The table lists the Young's modulus, bulk modulus and mean nearest-neighbour distance of 16 crystals of four elements, calculated with MACE-MPA-0 in MACE 0.3.16.

| crystal | structure | Young's modulus (GPa) | bulk modulus (GPa) | mean nearest-neighbour distance (Å) |
|---|---|---|---|---|
| Bi2Sb2Te5Se | Cm | 31.20 | 20 | 3.031 |
| Mn3Al5Cu3Hg | P4mm | 94.20 | 104 | 2.589 |
| Ni4SiGeO8 | F-43m | 249.08 | 220 | 1.832 |
| Hf8B3NO4 | R-3m | 215.23 | 162 | 2.298 |
| Ba2NbBiO6 | P4/mmm | 128.66 | 106 | 2.281 |
| Lu4AlGa3O12 | R3 | 195.79 | 179 | 2.034 |
| La2ZrTiO7 | Cmc2_1 | 117.94 | 116 | 2.047 |
| ZrHfTi2N4 | Pmm2 | 380.81 | 252 | 2.183 |
| SrCa2PbO | P4/mmm | 88.19 | 50 | 2.697 |
| ZrHfNb2O8 | P2/m | 240.42 | 267 | 2.186 |
| ZnCdGe2O4 | Cm | 24.63 | 19 | 1.966 |
| CuAuSn6Bi2 | C2 | 21.72 | 46 | 2.842 |
| Na2Al3AgO6 | C2/m | 172.97 | 140 | 2.070 |
| Tl3AsSeS2 | Cm | 10.39 | 11 | 2.642 |
| Ta4NbCr3C4 | Pm | 243.81 | 228 | 2.054 |
| Y3Al3Ni2Pd | P-6 | 95.55 | 79 | 2.717 |

The Young's modulus and the bulk modulus tend to rise together, with a higher Young's modulus usually accompanied by a higher bulk modulus. One departure from this is found for Ni4SiGeO8 compared with ZrHfNb2O8. The Young's modulus is higher for Ni4SiGeO8 (249.08 GPa against 240.42 GPa), but the bulk modulus is lower (220 GPa against 267 GPa). The 3 crystals that contain hafnium have a mean bulk modulus of 227 GPa, the others one of 101 GPa. Values of the bulk modulus range from 11 GPa for Tl3AsSeS2 to 267 GPa for ZrHfNb2O8.